## Band gap and effective hole mass in a set of crystals of space group Pm

Here we have 8 crystals of space group Pm, and for each of them the band gap and effective hole mass as calculated with revTPSS. The calculations were run in VASP. The geometry of each crystal comes from an earlier relaxation with PBEsol.

| crystal | band gap (eV) | hole mass (mₑ) |
|---|---|---|
| Sr4Ca4GeSn3 | 0.30 | 0.35 |
| MgZnCd2O4 | 0.51 | 0.36 |
| Sr4Ca4Ge3Sn | 0.39 | 0.37 |
| MgSn3O4 | 0.95 | 0.90 |
| SiGeSn2O8 | 1.69 | 1.51 |
| YAlGa2N4 | 1.27 | 1.74 |
| Zr3HfO8 | 4.44 | 2.22 |
| ScAl2GaN4 | 2.98 | 3.09 |

- The band gap spans from 0.30 eV for Sr4Ca4GeSn3 up to 4.44 eV for Zr3HfO8.
- On the whole, crystals with a larger effective hole mass also have a larger band gap, though the pattern is not without exceptions.
- The tendency does not always hold. For Sr4Ca4Ge3Sn the effective hole mass is 0.37 mₑ, for MgZnCd2O4 it is 0.36 mₑ. The band gap of Sr4Ca4Ge3Sn is 0.39 eV, which is smaller than the 0.51 eV of MgZnCd2O4.